### Calculated band gaps for crystals that contain potassium

The band gaps shown for the following 10 crystals that contain potassium were obtained by calculation, with r2SCAN+rVV10 as the method and VASP as the code. Before these calculations, all structures were relaxed with PBEsol. The mean atomic mass comes from the formula of each crystal rather than from the calculations.

| crystal | structure | band gap (eV) | mean atomic mass (u) |
|---|---|---|---|
| KF | rock salt | 6.85 | 29.0 |
| KN3 | R-3m | 4.56 | 20.3 |
| KNa2N9 | C2/m | 4.51 | 17.6 |
| K2MnF4 | I4/mmm | 2.98 | 29.9 |
| KLaTi2O6 | P4/mmm | 2.21 | 37.0 |
| KAsS2 | R-3m | 1.29 | 44.5 |
| KAg3Se2 | C2/m | 0.22 | 86.8 |
| K2AlIn | F-43m | 0.00 | 55.0 |
| KAgF3 | cubic perovskite | 0.00 | 40.8 |
| CsKSnN2 | P-4m2 | 0.00 | 63.7 |

In most cases, a crystal whose mean atomic mass is higher has a smaller band gap. Compare KF with KNa2N9: the mean atomic mass is 29.0 u for KF and 17.6 u for KNa2N9, so KF has the higher mean atomic mass. Its band gap, however, is larger, 6.85 eV against 4.51 eV.